In the table below are the shortest interatomic distance, volume per atom and width of the top valence band of 9 crystals that contain arsenic. These values were not taken from elsewhere but calculated by us with PBEsol in the unnamed plane-wave code.

| crystal | structure | shortest distance (Å) | volume per atom (Å³) | top valence band width (eV) |
|---|---|---|---|---|
| ScAs | zinc blende | 2.62 | 27.53 | 0.49 |
| Sr3AsN | Pm-3m | 2.52 | 25.62 | 1.55 |
| GaAs | Pm-3n | 2.47 | 28.37 | 1.66 |
| AlAs | zinc blende | 2.46 | 22.84 | 2.82 |
| AlAs | wurtzite | 2.46 | 22.83 | 2.53 |
| GaAs | zinc blende | 2.45 | 22.65 | 3.36 |
| ZnGeAs2 | chalcopyrite | 2.44 | 22.36 | 1.50 |
| FeAs2 | Pnnm | 2.33 | 14.66 | 0.60 |
| BAs | P6_422 | 2.11 | 12.56 | 3.01 |

Among these crystals, GaAs (Pm-3n) has the largest volume per atom, at 28.37 Å³, while BAs has the smallest, at 12.56 Å³. The table suggests that a larger shortest interatomic distance goes, more often than not, with a larger volume per atom. The comparison between ScAs and GaAs (Pm-3n) runs the other way. Although the shortest interatomic distance of ScAs is larger, at 2.62 Å against 2.47 Å, its volume per atom is smaller, at 27.53 Å³ against 28.37 Å³.